## A look at minimum direct gaps in crystals of three elements

What follows are the calculated minimum direct gaps of 10 crystals of three elements. The method was LDA, and the program was VASP. The crystal structures were relaxed beforehand with PBEsol. The mean atomic mass is not a computed result. It follows directly from each formula.

\begin{tabular}{lrr}
\hline
crystal & mean atomic mass (u) & minimum direct gap (eV) \\
\hline
ZrSiO4 (I4\_1/a) & 31 & 4.33 \\
Li3ICl2 (I4/mmm) & 36 & 4.67 \\
AlInO3 (R32) & 38 & 2.85 \\
HfSiO4 (Cmmm) & 45 & 1.69 \\
Ca2Ta2O7 (Fd-3m) & 50 & 2.31 \\
LaTaO4 (P-4m2) & 64 & 2.46 \\
ZrHfS4 (I4\_1/a) & 66 & 1.01 \\
WPbO5 (Amm2) & 67 & 1.15 \\
PbZrO3 (Amm2) & 69 & 2.80 \\
Zr2Pb3S7 (I4/mmm) & 86 & 0.95 \\
\hline
\end{tabular}

The minimum direct gap and the mean atomic mass mostly pull in opposite directions. A larger minimum direct gap usually comes with a lower mean atomic mass. PbZrO3 and HfSiO4 break the pattern. The minimum direct gap of PbZrO3, 2.80 eV, is larger than the 1.69 eV of HfSiO4. Even so, its mean atomic mass is higher: 69 u against 45 u. Split the table in two. The 3 crystals that contain lead average 1.63 eV in minimum direct gap, and the remaining ones average 2.76 eV. Take AlInO3 and PbZrO3. Their minimum direct gap is almost equal, at 2.85 eV and 2.80 eV. Yet the mean atomic mass is 38 u for one and 69 u for the other.